## Crystals that contain indium: shear modulus and formation energy

Calculated shear modulus and formation energy for 8 crystals that contain indium. Method: PET-OMAD-S+D3(BJ). Code: UPET.

\begin{tabular}{lrrr}
\hline
crystal & structure & shear modulus (GPa) & formation energy (eV/atom) \\
\hline
Y5InN6 & C2/m & 109 & -1.6674 \\
Al3Ga2In5As10 & Pm & 29 & -0.2082 \\
In5As2P3 & Imm2 & 29 & -0.1396 \\
Al3InSb2As2 & Fmm2 & 28 & -0.1363 \\
AlIn2As3 & C222 & 27 & -0.1968 \\
In4As3P & Amm2 & 26 & -0.1293 \\
GaInSb2 & F-43m & 23 & -0.0086 \\
AlIn4Sb3P2 & R3m & 20 & -0.0106 \\
\hline
\end{tabular}

Most crystals here follow one pattern. The higher the shear modulus, the lower the formation energy. A few break it. Not all pairs follow. For In5As2P3, shear modulus is 29 GPa and formation energy is -0.1396 eV/atom. For AlIn2As3, shear modulus is 27 GPa and formation energy is -0.1968 eV/atom. So the higher shear modulus comes with the higher formation energy here.